### Longitudinal speed of sound, elastic constant C33 and maximum zone-centre phonon frequency without LO shift for a set of crystals of space group I4/mmm

Calculations with the unnamed plane-wave code at the PBEsol level have now been completed for 11 crystals of space group I4/mmm, and the table gives their longitudinal speed of sound, elastic constant C33 and maximum zone-centre phonon frequency without LO shift.

| crystal | longitudinal speed of sound (km/s) | C33 (GPa) | max. phonon at Γ, no LO shift (cm⁻¹) |
|---|---|---|---|
| Nb2Mo3 | 6.1 | 416.61 | 257 |
| TaNb6 | 4.8 | 266.86 | 218 |
| Ti2NbCN2 | 9.5 | 685.76 | 658 |
| Nb8Au | 5.1 | 273.09 | 235 |
| Hf6Ta | 3.4 | 139.34 | 151 |
| CuPt8 | 4.4 | 355.18 | 191 |
| Ti2VCN2 | 10.1 | 579.95 | 696 |
| Cd5Te4Se | 3.5 | 97.03 | 143 |
| YSc4N5 | 9.2 | 405.41 | 633 |
| TaV6 | 5.4 | 282.34 | 275 |
| LaFe2As2 | 5.0 | 102.13 | 329 |

Where the longitudinal speed of sound is higher, the maximum zone-centre phonon frequency without LO shift is usually higher too. Against this trend, Nb2Mo3 has a higher longitudinal speed of sound than LaFe2As2 (6.1 km/s and 5.0 km/s), but its maximum zone-centre phonon frequency without LO shift of 257 cm⁻¹ is lower than the 329 cm⁻¹ of LaFe2As2. Of the crystals listed, 3 contain nitrogen. Their mean longitudinal speed of sound is 9.6 km/s, while the remaining ones average 4.7 km/s. Ranked by longitudinal speed of sound, Ti2VCN2 stands at the top with 10.1 km/s and Hf6Ta at the bottom with 3.4 km/s.